Table: formation energy, minimum direct gap and effective electron mass for crystals of three elements

I calculated the formation energy, minimum direct gap and effective electron mass of 11 crystals of three elements with SCAN in VASP. The results are in the table.

```
crystal,structure,formation energy (eV/atom),minimum direct gap (eV),electron mass (mₑ)
In3BN4,P3m1,0.089,0.377,0.1
VAuO3,R-3,-1.536,0.563,2.0
AlIn5N6,P31m,-0.346,0.577,0.1
Ag2PbO2,C2/c,-0.669,1.703,0.5
LuSbO4,P2_12_12,-2.577,2.256,0.4
SnSiO4,Pmn2_1,-2.298,2.808,0.3
ScAlO3,I4/mcm,-3.486,3.208,1.2
Cs2PtF6,P-3m1,-2.434,3.359,3.5
LuTaO4,P2_1,-3.484,3.765,1.8
KInF4,I-4m2,-2.732,4.816,0.7
YAl3O6,R3,-3.477,5.883,0.5
```

Of the crystals in the table, YAl3O6 has the largest minimum direct gap, 5.883 eV, and In3BN4 the smallest minimum direct gap, 0.377 eV. Crystals with a larger minimum direct gap mostly have a lower formation energy, though not without exceptions. Compare KInF4 with ScAlO3: minimum direct gap 4.816 eV against 3.208 eV, formation energy −2.732 eV/atom against −3.486 eV/atom. The minimum direct gap of KInF4 is larger, and still its formation energy is higher.